Computed lattice parameter c, entropy at 298 K, formation energy and volume per atom across crystals of space group I-42d that contain tellurium

We report here the lattice parameter c, entropy at 298 K, formation energy and volume per atom of 8 crystals of space group I-42d that contain tellurium. Each value comes from a PET-OMAD-S calculation run in UPET 0.3.1.

| crystal | c (Å) | entropy at 298 K (J/(K·mol of atoms)) | formation energy (eV/atom) | volume per atom (Å³) |
|---|---|---|---|---|
| CuBTe2 | 10.61 | 31.0 | 0.1632 | 21.30 |
| LiAlTe2 | 11.81 | 35.7 | −0.6629 | 29.43 |
| LiGaTe2 | 11.87 | 38.5 | −0.5800 | 29.30 |
| LiInTe2 | 12.60 | 40.8 | −0.5803 | 32.39 |
| GaCuTe2 | 11.98 | 41.0 | −0.2240 | 26.92 |
| AlAgTe2 | 12.10 | 41.8 | −0.2809 | 30.01 |
| InCuTe2 | 12.42 | 44.0 | −0.2127 | 29.75 |
| AgInTe2 | 12.77 | 47.1 | −0.2100 | 33.16 |

Among these crystals, AgInTe2 has the highest entropy at 298 K (47.1 J/(K·mol of atoms)), while CuBTe2 has the lowest (31.0 J/(K·mol of atoms)). The entropy at 298 K and the lattice parameter c tend to rise together: a higher entropy at 298 K usually comes with a larger lattice parameter c. An exception is found in AlAgTe2 and LiInTe2. The entropy at 298 K is 41.8 J/(K·mol of atoms) for AlAgTe2 and 40.8 J/(K·mol of atoms) for LiInTe2, so AlAgTe2 has the higher entropy at 298 K, while its lattice parameter c, 12.10 Å, is smaller than that of LiInTe2, 12.60 Å. Averaged over the 3 crystals that contain indium, the entropy at 298 K is 44.0 J/(K·mol of atoms). For the remaining crystals the average is 37.6 J/(K·mol of atoms).